A comparison of mean nearest-neighbour distance, Fermi velocity and density of states near the Fermi level in crystals of space group Imm2 that contain platinum

Using GPAW 26.7.0 with PBEsol, the mean nearest-neighbour distance, Fermi velocity and density of states near the Fermi level were calculated for 8 crystals of space group Imm2 that contain platinum, and the results are collected in the table below. Unlike the other columns, the mean atomic mass was not calculated in the runs but simply worked out from the formula.

```
crystal  mean nearest-neighbour distance (Å)  mean Fermi velocity (×10⁵ m/s)  DOS within 0.2 eV of the Fermi level (states/eV per atom)  mean atomic mass (u)
AlCuPt                                  2.61                            9.22                                                       0.29                  95.2
Cu3Pt                                   2.56                            6.24                                                       0.41                  96.4
VNiPt                                   2.58                            3.62                                                       0.79                 101.6
NiPtMo                                  2.62                            4.21                                                       0.68                 116.6
PtRu3                                   2.64                            3.93                                                       1.07                 124.6
PtRh3                                   2.70                            3.11                                                       1.83                 126.0
NiPtW                                   2.63                            4.56                                                       0.58                 145.9
PtIr3                                   2.71                            3.52                                                       1.40                 192.9
```

Looking at the mean nearest-neighbour distance, the two ends of the range are PtIr3 with 2.71 Å and Cu3Pt with 2.56 Å. When the crystals are compared, those with a larger mean nearest-neighbour distance usually also show a higher mean atomic mass, though there may be exceptions. AlCuPt departs from this tendency: its mean nearest-neighbour distance is larger than that of Cu3Pt (2.61 Å against 2.56 Å), yet its mean atomic mass is lower (95.2 u against 96.4 u).